**Band gap and formation energy of crystals that contain sulfur**

Calculated values, PBEsol in CP2K 2026.2: band gap and formation energy for 7 crystals that contain sulfur, one row per crystal. The mean atomic mass is fixed by the formula, so it is not part of the calculated results.

| crystal | structure | band gap (eV) | mean atomic mass (u) | formation energy (eV/atom) |
|---|---|---|---|---|
| CdPb4S5 | P-6m2 | 0.00 | 110.2 | −0.439 |
| Ru2AsS | Pmm2 | 0.00 | 77.3 | −0.009 |
| CdPb3Se2S2 | I4/mmm | 0.00 | 119.5 | −0.519 |
| Ba2MgSO6 | Fm-3m | 0.94 | 42.7 | −2.112 |
| ZnIn2S4 | Ama2 | 1.15 | 60.5 | −0.677 |
| AlCuS2 | I-42d | 1.53 | 38.7 | −0.850 |
| GeSO3 | P2_1/m | 3.10 | 30.5 | −1.180 |

I see a tendency for the mean atomic mass to be lower where the band gap is larger. I note ZnIn2S4 as an exception. Against Ba2MgSO6, it has the larger band gap (1.15 eV against 0.94 eV), while its mean atomic mass is higher (60.5 u against 42.7 u).

Keep in mind that PBEsol band gaps generally come out below the measured ones.